Listed below are 7 sheets that contain antimony together with their band gap, electron affinity and ionisation energy. All values were obtained from PBEsol+D3 calculations performed in PySCF. Structural relaxation was carried out separately, with PBE+D3(BJ), before the properties were computed.

| crystal | form | band gap (eV) | electron affinity (eV) | ionisation energy (eV) |
|---|---|---|---|---|
| Sb2S2IBr | 2 layers | 1.57 | 4.11 | 5.7 |
| Bi3SbTe6 | 2 layers | 0.47 | 4.51 | 5.0 |
| Sb2Te2Se | single layer | 0.64 | 4.33 | 5.0 |
| BiSb3Te2Se4 | 2 layers | 0.45 | 4.73 | 5.2 |
| BiSb3Te6 | single layer | 0.75 | 4.34 | 5.1 |
| Sb2TeSe2 | single layer | 0.80 | 4.60 | 5.4 |
| BiSbI6 | 2 layers | 2.18 | 4.07 | 6.3 |

As a tendency, the band gap is larger for crystals whose ionisation energy is higher. One case that departs from this is BiSb3Te2Se4, whose ionisation energy of 5.2 eV exceeds the 5.0 eV of Sb2Te2Se, while its band gap of 0.45 eV is smaller than the 0.64 eV of Sb2Te2Se.